## Surface energy and mean nearest-neighbour distance of films with (100) faces that contain oxygen

The table below lists the surface energy and mean nearest-neighbour distance of 11 films with (100) faces that contain oxygen, all calculated with rigid-ion Morse in LAMMPS 22 Jul 2025.

| crystal | crystal structure | film | surface energy (J/m²) | mean nearest-neighbour distance (Å) |
|---|---|---|---|---|
| Ba2ZrO4(100) | I4/mmm | 4.2 Å | 1.2 | 2.2532 |
| Sr2ZrSnO6(100) | P4/mbm | 5.8 Å | 1.6 | 2.1033 |
| Mg2ZnO3(100) | C2/m | 6.4 Å | 1.1 | 2.0973 |
| Sr2TiSnO6(100) | P4/mbm | 8.5 Å | 1.6 | 2.0372 |
| MgZn3O4(100) | Imm2 | 5.2 Å | 1.1 | 1.9820 |
| ZrTi3O8(100) | Cmmm | 9.9 Å | 1.8 | 1.9118 |
| MgZnO2(100) | Cmmm | 7.9 Å | 2.9 | 1.8946 |
| GeSnO4(100) | Pmn2_1 | 7.7 Å | 2.4 | 1.8551 |
| ZrSiO4(100) | I-4m2 | 7.4 Å | 1.7 | 1.7939 |
| Li2GeO3(100) | Cmc2_1 | 9.7 Å | 0.7 | 1.7792 |
| SnSiO4(100) | Pmn2_1 | 6.0 Å | 1.4 | 1.7253 |

If we compare the surface energy with the mean nearest-neighbour distance, no clear pattern emerges from these crystals. The surface energy ranges from 0.7 J/m² for Li2GeO3(100) up to 2.9 J/m² for MgZnO2(100).